### Record of density, band gap and volume per atom for crystals of space group R3m

This entry records the density, band gap and volume per atom of 9 crystals of space group R3m. The values came from r2SCAN calculations run in the unnamed code. Mean atomic mass was not a result of the runs. It was worked out from each formula.

```
crystal     density (g/cm³)  band gap (eV)  mean atomic mass (u)  volume per atom (Å³)
Si3GeO8                 2.2           5.52                    24                 17.78
Al2Ga3SbP4              3.9           0.37                    51                 21.94
InB3Sb2P2               5.2           0.22                    57                 18.22
CuInS2                  4.7           0.00                    61                 21.24
AgTeCN                  3.7           2.01                    65                 29.49
CdS                     4.7           1.58                    72                 25.39
ZrSnSe3                 4.9           0.34                    89                 30.29
GaIn6Sb7                5.6           0.00                   115                 34.33
LiAu2Sn2Pb              9.7           0.00                   141                 24.08
```

The table showed a tendency for the density to be lower in crystals whose band gap was larger. One case ran the other way: InB3Sb2P2, with the larger band gap (0.22 eV against 0.00 eV for CuInS2), had a density of 5.2 g/cm³, higher than the 4.7 g/cm³ of CuInS2. The mean band gap was 0.07 eV among the 3 crystals that contain indium and 1.64 eV among the rest.